For 17 crystals of three elements, mean nearest-neighbour distance, effective hole mass and effective electron mass were calculated with PBEsol+D3(BJ) using VASP. The results are listed below.

| crystal | structure | mean nearest-neighbour distance (Å) | hole mass (mₑ) | electron mass (mₑ) |
|---|---|---|---|---|
| GaAlSb2 | P-4m2 | 2.6287 | 0.113 | 0.116 |
| Cd5TeSe4 | I-4m2 | 2.6306 | 0.137 | 0.048 |
| GaAlSb2 | Pmn2_1 | 2.6230 | 0.145 | 0.147 |
| In2SeS | R3m | 2.5652 | 0.153 | 0.087 |
| AlGa2As3 | P6_3mc | 2.4287 | 0.158 | 0.065 |
| AlSbO3 | cubic perovskite | 1.9994 | 0.250 | 0.148 |
| Al4As3P | Amm2 | 2.3968 | 0.264 | 0.293 |
| Al4As3P | P-43m | 2.3941 | 0.264 | 0.290 |
| Al2TeSe | R3m | 2.5319 | 0.271 | 0.340 |
| AlGa2P3 | P6_3mc | 2.3369 | 0.309 | 0.325 |
| Al4AsP3 | P-43m | 2.3652 | 0.322 | 0.287 |
| LiBeP | P4/nmm | 2.2917 | 0.345 | 0.314 |
| AlGa2N3 | P6_3mc | 1.9081 | 0.597 | 0.221 |
| LiAlSe2 | R3m | 2.3404 | 0.617 | 0.179 |
| Mg5TeSe4 | I-4m2 | 2.5691 | 0.688 | 0.194 |
| Si2PbC3 | Imm2 | 1.9268 | 0.843 | 0.285 |
| Mg2AsN3 | Cmc2_1 | 1.8730 | 1.266 | 0.279 |

Crystals with a larger effective hole mass mostly have a smaller mean nearest-neighbour distance. Mg5TeSe4 and AlSbO3 run against this tendency. Mg5TeSe4 has the larger effective hole mass, 0.688 mₑ against 0.250 mₑ, yet its mean nearest-neighbour distance is larger: 2.5691 Å against 1.9994 Å. Cd5TeSe4 has the largest mean nearest-neighbour distance, 2.6306 Å, and Mg2AsN3 the smallest, 1.8730 Å. Mean nearest-neighbour distance increases steadily down the group: AlGa2N3 1.9081 Å, AlGa2P3 2.3369 Å, AlGa2As3 2.4287 Å.